**Ionisation energy, band gap, surface energy and electron affinity of films that contain zinc**

Each row of the table is one of 12 films that contain zinc, and the columns give the ionisation energy, band gap, surface energy and electron affinity. These numbers were not measured but calculated, with PBE in Quantum ESPRESSO.

| crystal | crystal structure | film | ionisation energy (eV) | band gap (eV) | surface energy (J/m²) | electron affinity (eV) |
|---|---|---|---|---|---|---|
| MgZnF4(100) | Cmmm | 6.7 Å | 9.171 | 4.387 | 0.41 | 4.8 |
| Zn3SO2(110) | Cmc2_1 | 5.2 Å | 6.282 | 1.997 | 0.52 | 4.3 |
| ZnCdSeS(11-20) | P3m1 | 6.2 Å | 5.978 | 2.016 | 0.31 | 4.0 |
| Zn5Se3S2(100) | I-4m2 | 4.0 Å | 5.826 | 2.445 | 0.26 | 3.4 |
| Zn4CdSe5(11-20) | R3m | 6.2 Å | 5.693 | 1.755 | 0.31 | 3.9 |
| ZnCd2Te2S(010) | Cm | 4.4 Å | 5.591 | 2.128 | 0.18 | 3.5 |
| MgZn4Te5(11-20) | R3m | 8.8 Å | 5.357 | 1.840 | 0.24 | 3.5 |
| ZnTe(110) | zinc blende | 6.6 Å | 5.236 | 1.670 | 0.26 | 3.6 |
| ZnS(10-10) | P6_3mc | 7.8 Å | 5.125 | 0.947 | 0.72 | 4.2 |
| ZnSnAs2(11-20) | P3m1 | 8.4 Å | 4.935 | 0.536 | 0.43 | 4.4 |
| ZnSnAsP(11-20) | R3m | 8.3 Å | 4.899 | 0.376 | 0.51 | 4.5 |
| SrZn2N2(11-20) | P-3m1 | 7.1 Å | 3.465 | 0.339 | 0.98 | 3.1 |

In this table, a larger band gap mostly comes with a higher ionisation energy. We should read this as a tendency, since not every pair of crystals follows it. One exception is given by Zn5Se3S2(100) and Zn3SO2(110), with values of band gap of 2.445 eV and 1.997 eV and values of ionisation energy of 5.826 eV and 6.282 eV. Here the crystal with the larger band gap, Zn5Se3S2(100), has the lower ionisation energy. Among these crystals, the ionisation energy is highest for MgZnF4(100), where it reaches 9.171 eV. It is lowest for SrZn2N2(11-20), at 3.465 eV.